**Crystals that contain indium: reflectance at 589 nm and extinction coefficient at 589 nm**

The table lists reflectance at 589 nm and extinction coefficient at 589 nm for 10 crystals that contain indium. All values were calculated with r2SCAN (shifted to the HSE06 gap) in VASP 6.6.1.

| crystal | structure | reflectance at 589 nm (%) | extinction coefficient at 589 nm |
|---|---|---|---|
| InTe | I4/mcm | 40.74 | 0.6 |
| Ga4InAg3S8 | P4/m | 21.10 | 0.5 |
| TaNbIn2O8 | P2 | 12.81 | 0.0 |
| In12FeOs3 | Amm2 | 43.50 | 1.2 |
| ScInC3N6 | Cm | 15.48 | 0.0 |
| AlGa4In3N8 | Pm | 18.92 | 0.1 |
| Al7InN8 | P-3m1 | 14.61 | 0.0 |
| InGaZnO4 | R3m | 9.96 | 0.0 |
| In6FeOs | Pmn2_1 | 44.11 | 1.3 |
| ZnIn2SnSb4 | I-42m | 42.18 | 1.5 |

A mean extinction coefficient at 589 nm of 0.0 holds for the 3 crystals that contain nitrogen, against 0.7 for the rest. Crystals with a higher extinction coefficient at 589 nm mostly have a higher reflectance at 589 nm as well. Compare ZnIn2SnSb4 with In12FeOs3. ZnIn2SnSb4 has the higher extinction coefficient at 589 nm, 1.5 against 1.2, and still its reflectance at 589 nm of 42.18 % is lower than the 43.50 % of In12FeOs3.